### Table of longitudinal speed of sound, transverse speed of sound and bulk modulus for crystals with the rock-salt structure

Calculations with r2SCAN+rVV10 in the unnamed code give the longitudinal speed of sound, transverse speed of sound and bulk modulus of 6 crystals with the rock-salt structure. The table collects the results. The mean atomic mass depends only on the formula. It is therefore not an outcome of the calculations.

| crystal | longitudinal speed of sound (km/s) | mean atomic mass (u) | transverse speed of sound (km/s) | bulk modulus (GPa) |
|---|---|---|---|---|
| PbS | 3.72 | 119.63 | 2.09 | 61 |
| HfN | 6.10 | 96.25 | 3.51 | 289 |
| PbTe | 3.16 | 167.40 | 1.83 | 45 |
| ScN | 10.17 | 29.48 | 6.32 | 218 |
| TiC | 10.36 | 29.94 | 6.31 | 267 |
| SnTe | 3.71 | 123.16 | 2.22 | 46 |

The transverse speed of sound and the mean atomic mass tend to move in opposite directions. Where the transverse speed of sound is higher, the mean atomic mass is mostly lower. Compare SnTe and PbS. The transverse speed of sound of SnTe is higher, at 2.22 km/s against 2.09 km/s. Yet its mean atomic mass is higher: 123.16 u against 119.63 u.